## Computed values of mean nearest-neighbour distance and density: crystals of space group Ia-3

The table lists mean nearest-neighbour distance and density for 10 crystals of space group Ia-3, calculated with PET-MAD-S 1.6 in UPET. Mean atomic masses are taken from the formulas, not from the calculations.

| crystal | mean atomic mass (u) | mean nearest-neighbour distance (Å) | density (g/cm³) |
|---|---|---|---|
| C | 12.0 | 1.45 | 3.578 |
| Al2O3 | 20.4 | 1.86 | 3.855 |
| Ga2O3 | 37.5 | 1.94 | 6.258 |
| In2O3 | 55.5 | 2.14 | 7.042 |
| Lu2O3 | 79.6 | 2.19 | 9.577 |
| Y2O3 | 45.2 | 2.25 | 5.013 |
| Si | 28.1 | 2.32 | 2.541 |
| La2O3 | 65.2 | 2.41 | 5.945 |
| Ge | 72.6 | 2.43 | 5.688 |
| Sn | 118.7 | 2.83 | 6.123 |

Crystals with a higher mean atomic mass tend to have a larger mean nearest-neighbour distance. An exception is In2O3: its mean atomic mass is higher than that of Si (55.5 u against 28.1 u), but its mean nearest-neighbour distance is smaller (2.14 Å against 2.32 Å).

The largest mean nearest-neighbour distance in the table belongs to Sn (2.83 Å), the smallest mean nearest-neighbour distance to C (1.45 Å). The series Al2O3 1.86 Å, Ga2O3 1.94 Å, In2O3 2.14 Å shows the mean nearest-neighbour distance rising at each step as the varied element moves down its group.